Here is a table of 11 crystals of four elements with their mean nearest-neighbour distance, band gap, formation energy and electronic permittivity, all calculated with PBEsol in VASP.

\begin{tabular}{lrrrr}
\hline
crystal & mean nearest-neighbour distance (Å) & band gap (eV) & formation energy (eV/atom) & electronic relative permittivity \\
\hline
Mg2ScSe3F (P-6m2) & 2.551 & 1.500 & -1.8030 & 7.9 \\
Mg2Cd2Te3Se (Fmm2) & 2.679 & 1.344 & -0.6630 & 6.8 \\
SrZrSO2 (P4/mmm) & 2.337 & 1.871 & -2.7591 & 5.8 \\
Sr2NbInO6 (Fm-3m) & 2.164 & 3.708 & -2.6938 & 4.6 \\
Cs6Cu2SO (P-3m1) & 3.045 & 1.704 & -0.3650 & 4.4 \\
SrCa3Nb2O9 (P-3m1) & 2.078 & 3.005 & -2.8989 & 4.0 \\
Y2VAsO8 (I-4m2) & 1.806 & 3.428 & -2.8030 & 4.0 \\
Cs2NaAlH6 (Fm-3m) & 2.103 & 2.103 & -0.2840 & 3.9 \\
ThHfSi2O8 (I-4m2) & 1.742 & 4.687 & -3.3250 & 3.9 \\
RbNaTiO3 (C2/c) & 2.088 & 3.558 & -2.5158 & 3.4 \\
Na2GeTeO6 (R3) & 1.995 & 2.935 & -1.6412 & 3.3 \\
\hline
\end{tabular}

The electronic permittivity and the mean nearest-neighbour distance broadly move together here. A higher electronic permittivity usually means a larger mean nearest-neighbour distance, though not in every case. An example that does not fit is Y2VAsO8 against RbNaTiO3: 4.0 against 3.4 in electronic permittivity, but 1.806 Å against 2.088 Å in mean nearest-neighbour distance, so the mean nearest-neighbour distance of Y2VAsO8 is smaller. Mg2ScSe3F has the highest electronic permittivity, at 7.9, while Na2GeTeO6 has the lowest, at 3.3. Averaged over the 8 entries that contain oxygen, the electronic permittivity is 4.2, compared with 6.2 for the remaining ones.